Computed bulk modulus and mean nearest-neighbour distance for a set of crystals of space group Pm-3m

This entry collects bulk modulus and mean nearest-neighbour distance for 7 crystals of space group Pm-3m. The values come from PBEsol calculations carried out in VASP 6.6.1.

```
crystal   bulk modulus (GPa)  mean nearest-neighbour distance (Å)
MgCu3O4                  194                               2.0915
Zn3CdO4                  173                               2.2069
Sr3MgO4                  102                               2.4935
Zr4P3N                   162                               2.5483
Ba3CdO4                   83                               2.6681
Lu4As3P                   92                               2.7880
Sn4Sb3As                  62                               3.0023
```

The bulk modulus and the mean nearest-neighbour distance tend to move in opposite directions across the table. Zr4P3N and Sr3MgO4 run against this trend. The mean nearest-neighbour distance of Zr4P3N is larger (2.5483 Å versus 2.4935 Å), while its bulk modulus is higher (162 GPa versus 102 GPa).